## A table of ionisation energy and band gap for films with (001) faces

Calculations with PBE+D3(BJ) in VASP supply the ionisation energy and band gap of 16 films with (001) faces, which the following table sets side by side. The atomic positions and cell shapes are relaxed beforehand with PBE.

<table>
<tr><th>crystal</th><th>crystal structure</th><th>film</th><th>ionisation energy (eV)</th><th>band gap (eV)</th></tr>
<tr><td>SrCaGe(001)</td><td>Pnma</td><td>18.4 Å</td><td>2.522</td><td>0.15</td></tr>
<tr><td>CdAs(001)</td><td>Pbca</td><td>12.2 Å</td><td>4.483</td><td>0.37</td></tr>
<tr><td>CdSb(001)</td><td>Pbca</td><td>13.1 Å</td><td>4.428</td><td>0.44</td></tr>
<tr><td>BaMgAg2O4(001)</td><td>–</td><td>9 Å, Mg at the surface</td><td>5.089</td><td>0.55</td></tr>
<tr><td>ZnO(001)</td><td>rock salt</td><td>10.8 Å</td><td>5.164</td><td>0.66</td></tr>
<tr><td>BaAgO2(001)</td><td>–</td><td>9 Å, Ba at the surface</td><td>4.210</td><td>0.87</td></tr>
<tr><td>LiInO2(001)</td><td>I4_1/amd</td><td>7.1 Å</td><td>5.294</td><td>0.87</td></tr>
<tr><td>AlInO3(001)</td><td>C2/m</td><td>11.7 Å</td><td>6.317</td><td>0.89</td></tr>
<tr><td>CsI3(001)</td><td>Pnma</td><td>15.7 Å</td><td>6.068</td><td>1.94</td></tr>
<tr><td>SiO2(001)</td><td>rutile</td><td>12.1 Å</td><td>6.711</td><td>2.42</td></tr>
<tr><td>SiGeO4(001)</td><td>P2_1</td><td>21.4 Å</td><td>8.061</td><td>2.54</td></tr>
<tr><td>MgSiO3(001)</td><td>C2/m</td><td>11.1 Å</td><td>6.065</td><td>2.55</td></tr>
<tr><td>GeSnO4(001)</td><td>P2/c</td><td>5.1 Å</td><td>8.507</td><td>2.65</td></tr>
<tr><td>CsGaS2(001)</td><td>C2/c</td><td>16.6 Å</td><td>5.235</td><td>2.66</td></tr>
<tr><td>LiAlO2(001)</td><td>P4_12_12</td><td>6.3 Å</td><td>6.314</td><td>3.83</td></tr>
<tr><td>KF(001)</td><td>rock salt</td><td>16.3 Å</td><td>5.970</td><td>5.17</td></tr>
</table>

Between SrCaGe(001), at 2.522 eV, and GeSnO4(001), at 8.507 eV, lie the ionisation energies of all the other crystals. Where the ionisation energy is higher, the band gap tends to be larger too.

With an ionisation energy of 6.317 eV, AlInO3(001) outranks CsGaS2(001) at 5.235 eV. Its band gap, however, comes out smaller: 0.89 eV for AlInO3(001) against 2.66 eV for CsGaS2(001). SiO2(001) and KF(001) break the pattern too. SiO2(001) has the higher ionisation energy, 6.711 eV against 5.970 eV, yet its band gap of 2.42 eV is smaller than the 5.17 eV of KF(001). The ionisation energy barely separates MgSiO3(001) (6.065 eV) from KF(001) (5.970 eV). The band gap does, with 2.55 eV against 5.17 eV.